# Computed minimum direct gap, effective electron mass and formation energy for crystals that contain oxygen

The table below lists the minimum direct gap, effective electron mass and formation energy of 9 crystals that contain oxygen, calculated with PBE in SIESTA. The column with the mean atomic mass is derived from the formula and not from any calculation.

| crystal | structure | minimum direct gap (eV) | electron mass (mₑ) | mean atomic mass (u) | formation energy (eV/atom) |
|---|---|---|---|---|---|
| LaTaSn2O6 | C2/m | 1.9 | 0.4 | 65.3 | -2.30 |
| KLa2TaO6 | P4mm | 2.2 | 0.5 | 59.4 | -3.03 |
| Ca2HfSnO6 | I4/m | 3.9 | 0.4 | 47.3 | -2.79 |
| Zr2GeO6 | P-3m1 | 2.2 | 1.1 | 39.0 | -2.57 |
| CsAsH2O4 | P2_1/m | 3.9 | 0.5 | 34.2 | -1.32 |
| VGaO4 | Cmmm | 0.4 | 0.7 | 30.8 | -2.06 |
| ZrSi2GeO8 | I-4m2 | 0.9 | 0.4 | 29.0 | -2.37 |
| Li3AsO4 | I4/mmm | 1.6 | 1.1 | 20.0 | -1.61 |
| AlNO4 | P3_221 | 5.3 | 0.6 | 17.5 | -0.97 |

The largest minimum direct gap in the table belongs to AlNO4 (5.3 eV), the smallest to VGaO4 (0.4 eV). The formation energy and the minimum direct gap show no clear relation in this table.